Calculated values of the net spin moments per atom are reported for 16 crystals that contain bromine. CP2K was used throughout, with LDA as the method. Prior to these calculations, all structures were relaxed at the rev-vdW-DF2 level. Unlike the other columns, the mean atomic mass is determined by the composition alone and was not calculated.

| crystal | structure | net moment per atom (μB) | mean atomic mass (u) |
|---|---|---|---|
| FeBr2 | CdI2 type | 1.33 | 72 |
| CrBr2 | CdI2 type | 1.33 | 71 |
| CrSBr | Pmmn | 1.00 | 55 |
| Cr2PIBr2 | Pmm2 | 1.00 | 70 |
| VMnBr2N2 | P-6m2 | 0.83 | 49 |
| CrInBr3 | P2_1/c | 0.80 | 81 |
| CrBr3 | R-3 | 0.75 | 73 |
| TiMnS2Br2 | Pmm2 | 0.70 | 54 |
| NiIBr | R3m | 0.67 | 88 |
| NiBr2 | CdI2 type | 0.66 | 73 |
| CrGaS2Br2 | Pmm2 | 0.50 | 58 |
| CrBiS2Br2 | Pmm2 | 0.50 | 81 |
| MnFeBr6 | R3 | 0.12 | 74 |
| Mn2PBr | P3m1 | 0.03 | 55 |
| CrFeI3Br3 | R3 | 0.00 | 91 |
| CrCoS2Br2 | Pmm2 | 0.00 | 56 |

For CrSBr and CrCoS2Br2, the mean atomic mass is practically identical, at 55 u and 56 u, whereas the net spin moment per atom differs markedly, at 1.00 μB and 0.00 μB. When the net spin moment per atom is compared with the mean atomic mass, no clear pattern emerges. It should be kept in mind that such calculations give no indication of whether every one of these crystals can be synthesized. Some are known only on paper.